### Crystals that contain rhodium: transverse speed of sound and bulk modulus

Calculations with PBEsol in GPAW 26.7.0 give the transverse speed of sound and bulk modulus of the 13 crystals that contain rhodium listed in the table below. The mean atomic mass in the table is not a result of the calculations. It follows directly from the formula.

```
crystal,transverse speed of sound (km/s),bulk modulus (GPa),mean atomic mass (u)
RhW (WC type),2.71,316,143
NbRh3 (Cu3Au type),3.74,280,100
HfRh3B (Pm-3m),3.03,243,100
Rh2As (antifluorite),2.75,213,94
MnRh (CsCl type),3.12,206,79
NbRhGe (half-Heusler),2.94,192,89
Ta2Al3Rh (P6_3/mmc),3.30,187,91
Rh2Sb (antifluorite),2.33,179,109
Al2CuRh (P4/mmm),3.18,164,55
LiAl2Rh (Heusler),3.53,127,41
Sc4Ag3Rh (Im-3m),2.39,107,76
Li2AlRh (F-43m),2.96,86,36
K2NaRhF6 (Fm-3m),2.50,46,32
```

The mean atomic mass tends to follow the bulk modulus. Crystals whose bulk modulus is higher mostly show a higher mean atomic mass, though not in every case. Rh2As is an exception: its bulk modulus is higher than that of Rh2Sb (213 GPa against 179 GPa), yet its mean atomic mass is lower, 94 u against 109 u. The bulk modulus spans a range from 46 GPa for K2NaRhF6 up to 316 GPa for RhW.